# Surface energy, ionisation energy and electron affinity of films that contain tellurium

Below are the surface energy, ionisation energy and electron affinity of 14 films that contain tellurium. Each value comes from a PBEsol calculation carried out in Quantum ESPRESSO.

```
crystal            crystal structure    film  surface energy (J/m²)  ionisation energy (eV)  electron affinity (eV)
BaLiTeF(100)                  P4/nmm   8.9 Å                   0.59                    3.92                   1.899
Pb3TeSeS(110)                   I4mm   9.3 Å                   0.25                    4.43                   3.777
KInTe2(101)                   I4/mcm   5.5 Å                   0.18                    4.50                   2.667
InMo3Te3(0001)                P6_3/m   9.1 Å                   0.94                    4.51                   4.395
GeSnTe2(010)                      Cm   8.6 Å                   0.32                    4.52                   4.054
Sc2GeTe3Se(100)                 Imm2   5.7 Å                   0.23                    4.83                   4.227
AuAsTe2(11-20)                  P3m1   4.7 Å                   0.16                    4.90                   4.657
CdHg4Te5(100)                  I-4m2   4.6 Å                   0.17                    5.07                   3.747
Hg5TeSe4(100)                  I-4m2   4.4 Å                   0.16                    5.17                   4.198
Hg2TeS(11-20)                    R3m   6.6 Å                   0.17                    5.21                   4.468
As2Te2S(010)                      Cm   3.9 Å                   0.14                    5.37                   4.157
MgCd3Te2S2(11-20)                R3m  10.8 Å                   0.28                    5.44                   4.160
MgTe(10-10)                 wurtzite  11.9 Å                   0.33                    5.88                   3.425
SrGeTeO6(11-20)                 P312  10.2 Å                   1.17                    6.88                   5.149
```

The ionisation energy does not follow the surface energy in any clear way here. The highest surface energy belongs to SrGeTeO6(11-20) (1.17 J/m²) and the lowest to As2Te2S(010) (0.14 J/m²).